## Films that contain oxygen: ionisation energy, minimum direct gap and electron affinity

I ran LDA calculations in VASP 6.6.1 on 15 films that contain oxygen, and the table below collects their ionisation energy, minimum direct gap and electron affinity.

```
crystal,crystal structure,film,ionisation energy (eV),minimum direct gap (eV),electron affinity (eV)
CdO(110),–,"14 Å, Cd at the surface",6.060,0.28,5.8
ZrTiO4(100),P2_1,14.5 Å,7.550,2.43,5.1
MgCd3O4(110),–,"14 Å, Mg at the surface",5.437,0.39,5.0
Ag2O(111),Pn-3m,5.4 Å,5.641,0.76,4.9
Al2GaInO6(10-10),P-3m1,10.9 Å,6.162,1.74,4.5
LiTaO3(11-20),R3c,7.6 Å,7.291,3.06,4.2
TaNbO5(100),Pmn2_1,5.7 Å,6.403,2.53,4.2
ScInO3(0001),R-3,9.5 Å,6.740,3.02,3.7
LiGaO2(11-20),R-3m,8.7 Å,6.232,2.68,3.6
Sc2Si2O7(110),C2/m,15.1 Å,7.514,4.22,3.4
Mg4ZnO5(001),Immm,14.8 Å,4.889,1.98,2.9
Sr2HfSnO6(100),I4/m,5.6 Å,5.724,3.13,2.7
YClO(101),P4/nmm,9.9 Å,6.675,4.30,2.5
Al2O3(0001),R-3c,10.8 Å,6.669,4.76,1.9
Sr3Ca2O5(010),C2/m,7.0 Å,3.640,2.08,1.6
```

The minimum direct gap is largest for Al2O3(0001) and smallest for CdO(110), at 4.76 eV and 0.28 eV respectively. Crystals with a larger minimum direct gap mostly have a smaller electron affinity, though not in every case. I note an exception in LiTaO3(11-20) and Sr3Ca2O5(010). The minimum direct gap is 3.06 eV for LiTaO3(11-20) and 2.08 eV for Sr3Ca2O5(010), and the electron affinity is 4.2 eV and 1.6 eV, so the electron affinity of LiTaO3(11-20) is larger.